**Computed electron affinity, minimum direct gap and ionisation energy of films that contain arsenic**

The values of electron affinity, minimum direct gap and ionisation energy below were calculated, not measured. They cover 9 films that contain arsenic and were obtained with MS2 in GPAW. Before these calculations, the structures had been relaxed with PBEsol.

```
crystal          crystal structure                    film  electron affinity (eV)  minimum direct gap (eV)  ionisation energy (eV)
Ga2SbAs(110)                     –  8 Å, Sb at the surface                    4.01                     1.08                    4.56
In2SbAs(110)                     –  9 Å, Sb at the surface                    3.88                     0.80                    4.57
In3SbAs2(11-20)               P3m1                   6.6 Å                    4.58                     0.64                    4.92
InAs(110)              zinc blende                  12.9 Å                    4.21                     0.80                    5.01
GaAs(110)              zinc blende                  22.0 Å                    4.10                     1.12                    5.09
GaIn3As2P2(010)                 Cm                   8.3 Å                    3.93                     1.49                    5.28
AlGaAsP(010)                Pmc2_1                   6.8 Å                    3.97                     1.65                    5.41
GaAlAs2(11-20)                 R3m                   8.0 Å                    4.16                     1.76                    5.42
Ga3AsP2(100)                 I-4m2                   3.9 Å                    3.50                     2.00                    5.47
```

On the whole, the ionisation energy follows the minimum direct gap upward. The tendency does not hold for Ga2SbAs(110) and In3SbAs2(11-20). Ga2SbAs(110) has a larger minimum direct gap (1.08 eV vs. 0.64 eV). Its ionisation energy is nonetheless lower (4.56 eV vs. 4.92 eV). For the 6 crystals that contain gallium, the mean minimum direct gap is 1.52 eV. For the rest it is 0.75 eV.